### Calculated volume per atom and density of crystals of space group P-3m1 that contain antimony

GPAW calculations at the PBE level gave the volume per atom and density of 16 crystals of space group P-3m1 that contain antimony shown in the table. With PBE, volumes tend to come out slightly too large, so the calculated densities are slightly too low.

| crystal | volume per atom (Å³) | density (g/cm³) |
|---|---|---|
| CaZn2Sb2 | 26.016 | 5.3 |
| SrZn2Sb2 | 27.837 | 5.5 |
| Cs3Sb2Br9 | 40.776 | 4.0 |
| BaCd2Sb2 | 33.239 | 6.1 |
| NiAuSb2 | 20.907 | 9.9 |
| Mg3Sb2 | 26.512 | 4.0 |
| Cs3Sb2I9 | 49.401 | 4.3 |
| Sb2O3 | 14.444 | 6.7 |
| CaMg2Sb2 | 28.721 | 3.8 |
| CuAuSb2 | 22.026 | 9.5 |
| Mg2CdSb2 | 27.303 | 4.9 |
| CaCd2Sb2 | 29.333 | 5.8 |
| Nb2BiSbS4 | 21.584 | 6.2 |
| MnWSb2 | 20.949 | 9.6 |
| In2AuSb2 | 25.551 | 8.7 |
| SrCd2Sb2 | 31.315 | 5.9 |

- Cs3Sb2I9 has the largest volume per atom (49.401 Å³) and Sb2O3 the smallest (14.444 Å³).
- A larger volume per atom usually goes together with a lower density in this table.
- The trend is broken by BaCd2Sb2 and Mg3Sb2. With 33.239 Å³, BaCd2Sb2 has a larger volume per atom than Mg3Sb2 with 26.512 Å³, but the density of BaCd2Sb2 (6.1 g/cm³) is higher than that of Mg3Sb2 (4.0 g/cm³).
- The atoms of BaCd2Sb2 are heavier on average than those of Mg3Sb2 (121.13 u against 63.29 u). This is why BaCd2Sb2 is denser despite taking up more volume per atom.
- SrCd2Sb2 and Mg2CdSb2 form another exception. Although SrCd2Sb2 has a larger volume per atom than Mg2CdSb2 (31.315 Å³ and 27.303 Å³), the density of SrCd2Sb2 (5.9 g/cm³) is higher than that of Mg2CdSb2 (4.9 g/cm³).
- Density is mean atomic mass over volume per atom. For SrCd2Sb2 the volume per atom is larger than for Mg2CdSb2, but its mean atomic mass, 111.19 u against 80.91 u, is larger by a greater factor, so SrCd2Sb2 is the denser crystal.
- In the series CaCd2Sb2 29.333 Å³, SrCd2Sb2 31.315 Å³, BaCd2Sb2 33.239 Å³, one element is replaced by the next one down its group, and the volume per atom increases at every step.